The table below lists the work function and density of states near the Fermi level of 21 films with (010) faces, all calculated with r2SCAN in the unnamed code. The atomic positions and cell shapes were taken from PBEsol relaxations done beforehand.

| crystal | crystal structure | film | work function (eV) | DOS within 0.2 eV of the Fermi level (states/eV per atom) |
|---|---|---|---|---|
| RhIr3(010) | C2/m | 4.1 Å | 4.7 | 1.612 |
| Co4SiGe3(010) | Cm | 5.5 Å | 4.8 | 0.865 |
| Rh2Sn(010) | Pnma | 8.4 Å | 4.6 | 0.793 |
| Ni4SiGe(010) | Pmn2_1 | 5.0 Å | 4.8 | 0.734 |
| W2MoSi5Ge(010) | Cm | 6.8 Å | 4.3 | 0.660 |
| TaWMoP3(010) | Amm2 | 9.7 Å | 4.5 | 0.609 |
| Zr4CN3(010) | C2/m | 8.0 Å | 3.7 | 0.538 |
| CoTe2(010) | Pnnm | 15.5 Å | 4.8 | 0.471 |
| NiAs(010) | Cmc2_1 | 10.8 Å | 5.0 | 0.460 |
| CoCuSi2(010) | Pmc2_1 | 11.3 Å | 4.0 | 0.460 |
| Cu3AuSn4(010) | C2/m | 8.4 Å | 4.6 | 0.429 |
| CoNiSi2(010) | Pmc2_1 | 11.5 Å | 4.2 | 0.427 |
| PtTeSe(010) | Cm | 5.9 Å | 5.2 | 0.405 |
| Pt2TeSe2S(010) | Cm | 5.7 Å | 5.3 | 0.401 |
| NiPtGe2(010) | P2_1/c | 5.9 Å | 4.9 | 0.361 |
| GaIn3Te4(010) | P-1 | 20.9 Å | 4.2 | 0.325 |
| Al3Cu2(010) | C2/m | 17.5 Å | 4.1 | 0.318 |
| WMo4C5(010) | – | 14 Å, Mo at the surface | 4.2 | 0.315 |
| CuAg2Sn(010) | P2_1/m | 9.1 Å | 4.5 | 0.251 |
| Ni2Pd3PtSi3(010) | Amm2 | 21.1 Å | 4.7 | 0.238 |
| Sr2LiGe3(010) | Pnnm | 11.7 Å | 2.4 | 0.173 |

No other crystal in the table reaches the density of states near the Fermi level of RhIr3(010), 1.612 states/eV per atom, and none falls below that of Sr2LiGe3(010), 0.173 states/eV per atom. In this table, density of states near the Fermi level and work function show no clear relation.